Crystals of space group R3m compared by volume per atom, density and basal-plane lattice thermal conductivity at 300 K

For 17 crystals of space group R3m, the table gives volume per atom, density and basal-plane lattice thermal conductivity at 300 K as calculated with PET-MAD-S 1.6 in UPET 0.3.1. Only the formula is needed for the mean atomic mass, so this column is not a calculated result.

| crystal | volume per atom (Å³) | density (g/cm³) | mean atomic mass (u) | basal-plane lattice thermal conductivity at 300 K (W/(m K)) |
|---|---|---|---|---|
| GaAl3N4 | 10.68 | 4.02 | 26 | 164.11 |
| Al2GaInN4 | 11.90 | 5.14 | 37 | 89.86 |
| AlBP2 | 15.92 | 2.60 | 25 | 76.68 |
| ScInN2 | 15.08 | 5.17 | 47 | 72.25 |
| Si7Sn | 21.79 | 3.00 | 39 | 61.52 |
| GaSiP | 20.22 | 3.53 | 43 | 56.57 |
| GaAl3As4 | 22.89 | 4.08 | 56 | 49.90 |
| Al3GaInP5 | 21.46 | 3.25 | 42 | 44.60 |
| Al7Sb6As | 28.57 | 4.13 | 71 | 30.68 |
| Al3GaInAs5 | 23.96 | 4.44 | 64 | 29.86 |
| AlIn3As2P2 | 25.65 | 4.72 | 73 | 25.07 |
| Ga7Sb6As | 28.03 | 5.47 | 92 | 23.51 |
| In5Sb3P2 | 31.06 | 5.35 | 100 | 11.22 |
| In7Sb6As | 33.98 | 5.62 | 115 | 10.95 |
| CuGeAsS | 20.23 | 4.99 | 61 | 10.86 |
| Zn5Cd2Se7 | 24.40 | 5.37 | 79 | 6.78 |
| HfGe2N4 | 11.08 | 8.13 | 54 | 6.17 |

The mean atomic mass and the basal-plane lattice thermal conductivity at 300 K tend to move in opposite directions: a crystal whose mean atomic mass is higher usually has a lower basal-plane lattice thermal conductivity at 300 K. Against the trend, the basal-plane lattice thermal conductivity at 300 K of AlIn3As2P2 (25.07 W/(m K)) is higher than that of HfGe2N4 (6.17 W/(m K)), even though the mean atomic mass of AlIn3As2P2 is higher, 73 u against 54 u.

Comparing Ga7Sb6As with CuGeAsS gives a further exception: the mean atomic mass is higher for Ga7Sb6As (92 u) than for CuGeAsS (61 u), but the basal-plane lattice thermal conductivity at 300 K is higher for Ga7Sb6As (23.51 W/(m K)) than for CuGeAsS (10.86 W/(m K)). The basal-plane lattice thermal conductivity at 300 K is highest for GaAl3N4 (164.11 W/(m K)) and lowest for HfGe2N4 (6.17 W/(m K)).